The table lists the maximum atomic spin moment and gap between filled and empty levels of 7 point defects in crystals that contain aluminium, as calculated with PBEsol in Quantum ESPRESSO 7.5.

```
crystal    crystal structure                                                                   defect  max. spin moment of an atom (μB)  gap between filled and empty levels (eV)
Sc3AlN4                 R-3m                               Sc vacancy (site 1 of 2), cell of 31 atoms                             0.101                                      0.00
Al3GaB2N6                 Cm                                N vacancy (site 6 of 6), cell of 35 atoms                             0.102                                      0.00
GaAl3N4                P-42m  N interstitial, −3% biaxial strain in the (001) plane, cell of 33 atoms                             0.283                                      0.16
GaAlN2                    Cm                               Ga vacancy (site 3 of 3), cell of 35 atoms                             0.452                                      0.17
Al2GaInN4                 Pm                                             In vacancy, cell of 31 atoms                             0.458                                      0.18
LaAlO3                  R-3c                                                V-doped, cell of 40 atoms                             1.469                                      1.22
ScAlN2                    Cm    Fe-doped, +1.5% biaxial strain in the (10-10) plane, cell of 36 atoms                             3.290                                      1.15
```

Crystals that contain gallium, 4 in number, average 0.13 eV in gap between filled and empty levels, while the remaining crystals average 0.79 eV. As a rule, crystals whose gap between filled and empty levels is larger also have a larger maximum atomic spin moment. An exception is formed by V-doped LaAlO3 and Fe-doped ScAlN2: V-doped LaAlO3 has the larger gap between filled and empty levels (1.22 eV against 1.15 eV), yet its maximum atomic spin moment is smaller (1.469 μB against 3.290 μB).